The values in the table were obtained from PBEsol calculations in the unnamed plane-wave code and cover the longitudinal speed of sound, refractive index and transverse speed of sound of 9 crystals that contain germanium. Whether all of these crystals can be made was not settled by these calculations. Some of them exist only on paper.

| crystal | structure | longitudinal speed of sound (km/s) | long-wavelength refractive index | transverse speed of sound (km/s) |
|---|---|---|---|---|
| Mg2SiGeN4 | P2_1 | 8.73 | 2.174 | 4.948 |
| Mg2SiGeN4 | I-4 | 8.60 | 2.195 | 4.767 |
| Mg2GeSnO6 | R3 | 7.21 | 1.957 | 4.045 |
| TiZn2GeO6 | R3 | 7.55 | 2.379 | 4.038 |
| SiGe4SnN8 | Pm | 6.68 | 2.318 | 3.639 |
| Ge5SnN8 | Pm | 6.53 | 2.346 | 3.463 |
| SrAl2Ge2O8 | P-3 | 6.10 | 1.678 | 3.103 |
| Zn2GeSnO6 | R3 | 5.93 | 2.163 | 2.691 |
| Ge3SnS8 | C2 | 3.22 | 2.467 | 1.873 |

The highest refractive index in the table was found for Ge3SnS8 (2.467), the lowest refractive index for SrAl2Ge2O8 (1.678). In this table, the transverse speed of sound and the refractive index showed no clear relation. Averaged over the 4 crystals that contain oxygen, the refractive index was 2.044. For the other crystals, the mean was 2.300.